**Calculated values of electron mean free path at 300 K, phonon-limited resistivity at 300 K, electron–phonon coupling constant and density of states near the Fermi level across crystals of two elements**

The table below lists the electron mean free path at 300 K, phonon-limited resistivity at 300 K, electron–phonon coupling constant and density of states near the Fermi level of 16 crystals of two elements, calculated with r2SCAN in the unnamed plane-wave code.

```
crystal           electron mean free path at 300 K (nm)  resistivity from phonons at 300 K (μΩ cm)  electron–phonon coupling λ  DOS within 0.2 eV of the Fermi level (states/eV per atom)
CuPd (R-3m)                                       34.65                                        2.9                        0.13                                                      0.441
AgPd (R-3m)                                       46.94                                        2.9                        0.14                                                      0.448
TaPd3 (P6_3/mmc)                                   9.84                                       24.6                        0.38                                                      0.465
TiPd2 (Immm)                                      12.38                                       12.5                        0.22                                                      0.484
TaNi3 (P6_3/mmc)                                   6.71                                       33.7                        0.39                                                      0.489
TaPd (P4/nmm)                                      9.17                                       14.7                        0.35                                                      0.502
TaNi (P4/nmm)                                      7.80                                       15.5                        0.34                                                      0.503
TaPt (P4/mmm)                                     10.14                                       10.0                        0.33                                                      0.510
Ti2Si (P-62m)                                      8.54                                       28.0                        0.18                                                      0.526
TaPd2 (Immm)                                       7.90                                       16.8                        0.58                                                      0.557
AuPd (R-3m)                                       34.23                                        4.0                        0.15                                                      0.604
InPd5 (P-62m)                                     16.49                                        9.1                        0.18                                                      0.687
Ti3Au (Pm-3n)                                      3.38                                       44.2                        0.43                                                      0.895
Ta3Mo (Fm-3m)                                      5.13                                       10.9                        0.69                                                      1.039
Ti3In (Pm-3n)                                      2.07                                       92.9                        0.59                                                      1.242
Sc3O (P6_322)                                      1.65                                      105.7                        0.56                                                      1.266
```

There is a broad tendency for a higher density of states near the Fermi level to go with a shorter electron mean free path at 300 K. InPd5 and TaNi3 go against this tendency. InPd5 has the higher density of states near the Fermi level (0.687 states/eV per atom against 0.489 states/eV per atom), yet its electron mean free path at 300 K is longer (16.49 nm against 6.71 nm). Along CuPd 0.441 states/eV per atom, AgPd 0.448 states/eV per atom, AuPd 0.604 states/eV per atom, one element moves down its group and the density of states near the Fermi level grows at each step.